# Computed density of states near the Fermi level and maximum shift of a host atom for tungsten vacancies

Below are 16 tungsten vacancies with their density of states near the Fermi level and maximum shift of a host atom. The values come from calculations with PBEsol, run in the unnamed plane-wave code.

```
crystal	crystal structure	defect	DOS within 0.4 eV of the Fermi level (states/eV per atom)	max. shift of a host atom (Å)
W	bcc	W vacancy, cell of 31 atoms	0.472	0.0
Nb5W2	I4/mmm	W vacancy, cell of 34 atoms	1.044	0.1
WB4	Immm	W vacancy, +1.5% biaxial strain in the (001) plane, cell of 39 atoms	0.191	0.1
HfW2	cubic Laves	W vacancy, cell of 23 atoms	0.688	0.1
Ti3W3Sb2	R32	W vacancy, cell of 31 atoms	0.688	0.1
WN	P6_3/mmc	W vacancy (site 2 of 2), cell of 31 atoms	0.316	0.1
WMoC2	Pmm2	W vacancy, cell of 31 atoms	0.309	0.1
Hf3W3C5	Cm	W vacancy (site 2 of 2), cell of 32 atoms	0.313	0.1
TaW2Si6	C2/m	W vacancy, cell of 26 atoms	0.259	0.1
TaWN2	P-6m2	W vacancy, cell of 35 atoms	0.190	0.1
NbW2Mo2C5	P3m1	W vacancy (site 2 of 2), cell of 39 atoms	0.325	0.1
Nb2WCN2	Amm2	W vacancy, cell of 29 atoms	0.326	0.1
WMoN2	P3m1	W vacancy (site 1 of 2), cell of 31 atoms	0.398	0.1
Nb2W2AsP3	Fmm2	W vacancy, cell of 23 atoms	0.328	0.2
Zr2W2C3	R3m	W vacancy (site 1 of 2), cell of 27 atoms	0.357	0.2
HfNbW2O8	P2/m	W vacancy, cell of 23 atoms	0.313	0.3
```

At 1.044 states/eV per atom, the density of states near the Fermi level of the W vacancy in Nb5W2 is the highest here. The density of states near the Fermi level of the W vacancy in TaWN2, 0.190 states/eV per atom, is the lowest. No clear link between maximum shift of a host atom and density of states near the Fermi level appears in these data.